The table below lists the lattice parameter b, volume per atom and density of 12 crystals of space group Cm, all of which were calculated with PW91 in VASP.

```
crystal	b (Å)	volume per atom (Å³)	density (g/cm³)
Ge3TeSeS	4.019	25.00	5.055
SiGe	3.973	22.13	3.779
Si3Ge3Pb2	4.194	26.68	5.575
SiGe3Sn4	4.354	29.63	5.050
Hf2Ti2ZnAu	3.156	18.47	10.717
In2AsP	4.292	27.97	4.979
Si3Ge3Sn2	4.149	25.31	4.425
SiSn	4.285	27.93	4.363
Si5GeSn2	4.082	24.30	3.848
Al2AsP	3.971	22.12	2.999
Ga4Sb2AsP	4.188	25.88	5.040
Si3GeSn2	4.181	25.91	4.212
```

The volume per atom ranges from 18.47 Å³ for Hf2Ti2ZnAu, which has the smallest volume per atom, up to 29.63 Å³ for SiGe3Sn4, which has the largest volume per atom. In most cases, the crystals with a larger volume per atom are also the ones whose lattice parameter b is larger, so the two properties tend to rise together. An example that breaks the trend is Ge3TeSeS, whose volume per atom of 25.00 Å³ is larger than the 24.30 Å³ of Si5GeSn2, but whose lattice parameter b of 4.019 Å is smaller than the 4.082 Å of Si5GeSn2. Calculations like these do not establish whether all of the crystals can be made in practice, and some of them exist only on paper.